# Calculated work function and density of states near the Fermi level of films with (100) faces

Listed are 16 films with (100) faces and their work function and density of states near the Fermi level. The calculations used PBEsol and were carried out in SIESTA. The crystal structures were relaxed beforehand with PBE.

```
crystal,crystal structure,film,work function (eV),DOS within 0.2 eV of the Fermi level (states/eV per atom)
ZnNiSn8(100),C222,6.5 Å,4.03,0.344
PtMo(100),Pmma,11.3 Å,4.90,0.992
GaSb(100),I-4m2,16.6 Å,4.18,0.423
TiAu3(100),I4/mmm,8.5 Å,4.74,0.724
Hf4CN(100),Cmmm,11.4 Å,3.14,0.668
Ta3V2W5(100),–,"8 Å, V at the surface",3.15,1.106
NbW2(100),Fmmm,6.4 Å,3.66,1.221
GaBi(100),P4/nmm,4.7 Å,3.97,0.294
TiTa3NbC5(100),–,"9 Å, Ti at the surface",3.71,0.384
Hf4N3(100),I4/mmm,11.3 Å,2.51,0.476
VReSi4(100),C2/m,11.6 Å,4.45,0.560
Pt2SiGe(100),Pmn2_1,5.5 Å,4.72,0.473
HfNi2Si2(100),I4/mmm,7.5 Å,4.54,0.827
Ti6CN5(100),C2/m,4.5 Å,3.01,0.392
TiTaN(100),Cmmm,10.5 Å,3.00,0.791
HfTiSi2Ge2(100),C2,6.6 Å,4.06,0.592
```

PtMo(100) has the largest work function in the table, 4.90 eV. The smallest work function belongs to Hf4N3(100), at 2.51 eV. The density of states near the Fermi level and the work function show no clear relation in this table.

Splitting the table helps here. The 4 crystals that contain nitrogen have a mean work function of 2.92 eV, the others one of 4.18 eV. The density of states near the Fermi level of Hf4N3(100) is 0.476 states/eV per atom, close to the 0.473 states/eV per atom of Pt2SiGe(100). The work function, however, is 2.51 eV for Hf4N3(100) and 4.72 eV for Pt2SiGe(100).